The table lists the maximum shift of a host atom, defect formation energy and outward shift of the neighbours of 14 point defects in crystals that contain germanium, calculated with rev-vdW-DF2 in CP2K.

\begin{tabular}{lrrrrr}
\hline
crystal & crystal structure & defect & max. shift of a host atom (Å) & defect formation energy (eV) & mean outward shift of neighbours (Å) \\
\hline
Ge2TeS & R3m & S vacancy, cell of 27 atoms & 0.083 & 2.54 & -0.023 \\
W4Si5Ge3 & Amm2 & W vacancy (next to 6 Ge and 4 Si), cell of 23 atoms & 0.104 & 2.19 & -0.040 \\
Ge2Sb2Se5 & – & Sb-on-Ge antisite, sheet, cell of 36 atoms & 0.142 & 0.75 & 0.063 \\
NbW2Si5Ge & Cm & Ge-on-W antisite (next to 2 Ge and 8 Si), cell of 27 atoms & 0.157 & 4.07 & 0.104 \\
LaAlGe & P-6m2 & Al vacancy, cell of 23 atoms & 0.162 & 0.57 & -0.162 \\
Ge2PbTe2Se & P3m1 & Ge-on-Pb antisite, cell of 24 atoms & 0.197 & 0.51 & -0.195 \\
GeSb2Se4 & R3m & Ge vacancy, cell of 27 atoms & 0.205 & 1.69 & -0.011 \\
PtGeSb2Te5 & P3m1 & Sb vacancy (site 2 of 2), cell of 35 atoms & 0.207 & -0.52 & -0.116 \\
Si2Ge5C & P3m1 & C-on-Si antisite (site 1 of 2), cell of 32 atoms & 0.297 & 1.80 & -0.275 \\
Ge & R-3m & Ge vacancy, +1.6\% biaxial strain in the (111) plane, cell of 31 atoms & 0.329 & 2.38 & -0.321 \\
GeO2 & I-42d & O vacancy, cell of 23 atoms & 0.401 & 0.43 & -0.255 \\
Si5Ge2SnC4 & Cm & Ge vacancy (next to 4 Si), cell of 23 atoms & 0.788 & 0.23 & -0.280 \\
GeSn & P3m1 & Ge vacancy (next to 3 Ge and 1 Sn), cell of 31 atoms & 2.075 & 0.62 & -0.533 \\
SiGeSn2 & P3m1 & Ge vacancy (next to 4 Si), cell of 31 atoms & 2.369 & 1.46 & -0.666 \\
\hline
\end{tabular}

The outward shift of the neighbours of the Ge-on-W antisite in NbW2Si5Ge is the largest in the table, at 0.104 Å, and that of the Ge vacancy in SiGeSn2 the smallest, at -0.666 Å. Where the outward shift of the neighbours is larger, the maximum shift of a host atom is mostly smaller.

For the Ge-on-W antisite in NbW2Si5Ge and the S vacancy in Ge2TeS the order is different: the Ge-on-W antisite in NbW2Si5Ge has the larger outward shift of the neighbours (0.104 Å versus -0.023 Å), while its maximum shift of a host atom (0.157 Å) is larger than that of the S vacancy in Ge2TeS (0.083 Å). Similarly, the Ge vacancy in GeSb2Se4 has a larger outward shift of the neighbours than the W vacancy in W4Si5Ge3, at -0.011 Å compared with -0.040 Å, while its maximum shift of a host atom is larger, at 0.205 Å compared with 0.104 Å. Only neutral defects are considered, with atoms exchanged with the pure elements.